This table covers 14 point defects in crystals that contain zinc. Their maximum gap near the Fermi level and distance to the site's neighbours were calculated with PBEsol using VASP.

```
crystal	crystal structure	defect	max. gap near the Fermi level (eV)	mean distance to neighbours (Å)
Mg2ZnCdS4	R3m	Br-doped, cell of 32 atoms	1.64	2.7157
ZnS	P6_3mc	25% In	0.55	2.6455
Zn2CdSeS2	P3m1	In-doped, cell of 24 atoms	0.80	2.6180
Zn5SeS4	R3m	6.25% Cl	1.37	2.5639
MgZn2Cd2Te5	Imm2	20% As	0.81	2.5406
Zn3P2	Ia-3	S-doped, cell of 40 atoms	0.33	2.5372
Zn3CdS4	P-43m	In-doped, cell of 32 atoms	1.55	2.5314
HfZnCu2S4	I-4	Ag-doped, cell of 32 atoms	1.29	2.4748
MgZn3S4	Pm	As-doped, cell of 32 atoms	1.77	2.4699
CaZn2P2	C2/m	12.5% Si, +1.5% biaxial strain in the (11-20) plane	0.28	2.4365
Zn2GaCuS4	I-42m	Si-doped, cell of 32 atoms	1.14	2.2931
Zn2SiGeN4	Pc	6.25% S	2.29	2.2583
Mg2ZnO3	I4/mmm	F-doped, cell of 30 atoms	2.18	2.2368
ZnCdO2	P3m1	Bi-doped, cell of 36 atoms	0.79	2.2178
```

The distance to the site's neighbours gives little guide to the maximum gap near the Fermi level here. Br-doped Mg2ZnCdS4 shows the largest distance to the site's neighbours in the table (2.7157 Å), while Bi-doped ZnCdO2 shows the smallest (2.2178 Å).